# Computed transverse speed of sound and shear modulus across crystals of three elements

The following table gives transverse speed of sound and shear modulus for each of 11 crystals of three elements, as calculated at the PBEsol level in the unnamed plane-wave code.

\begin{tabular}{lrrr}
\hline
crystal & structure & transverse speed of sound (km/s) & shear modulus (GPa) \\
\hline
Cs4PdPt & R-3m & 0.98 & 5 \\
ScAl3N4 & P-43m & 4.90 & 80 \\
ZrTaC2 & R-3m & 4.44 & 206 \\
ThBiTe & P4/nmm & 1.71 & 30 \\
AgAu3O2 & R-3m & 0.94 & 10 \\
ZrTaV4 & F-43m & 1.38 & 17 \\
Hf3Si3N8 & R3 & 3.12 & 73 \\
Hg3Te2S & P3m1 & 1.31 & 13 \\
Ir3Sn2S2 & R-3m & 2.38 & 66 \\
Zr3Ge3N8 & Imm2 & 3.36 & 67 \\
LuYO3 & Cm & 2.81 & 62 \\
\hline
\end{tabular}

- The highest shear modulus in the table belongs to ZrTaC2, at 206 GPa, and the lowest to Cs4PdPt, at 5 GPa.
- When the crystals are compared pairwise, the one with the higher transverse speed of sound mostly has the higher shear modulus too.
- An exception is found in Cs4PdPt and AgAu3O2. The transverse speed of sound is 0.98 km/s for Cs4PdPt and 0.94 km/s for AgAu3O2, so Cs4PdPt has the higher transverse speed of sound, while its shear modulus, 5 GPa, is lower than that of AgAu3O2, 10 GPa.